## Crystals that contain tellurium: density and maximum atomic spin moment

The table lists density and maximum atomic spin moment for 7 crystals that contain tellurium, calculated with PBE in VASP 6.6.1.

```
crystal     structure  density (g/cm³)  max. spin moment of an atom (μB)
CoCu2SnTe4         C2             5.96                              1.85
MnTe2            Pa-3             6.90                              3.44
Mn3NiTe4         C2/m             7.01                              3.79
K4MnZnTe4        I222             3.53                              4.16
MnCrTe2           R3m             4.79                              4.28
Mn2TeS          P-6m2             5.71                              3.93
PrSbTe         P4/nmm             7.18                              1.93
```

Crystals with a higher density mostly have a smaller maximum atomic spin moment. Compare Mn3NiTe4 with CoCu2SnTe4: density 7.01 g/cm³ and 5.96 g/cm³, maximum atomic spin moment 3.79 μB and 1.85 μB. Here the higher density comes with the larger maximum atomic spin moment.

PBE usually gives volumes slightly larger than measured, and so densities slightly too low.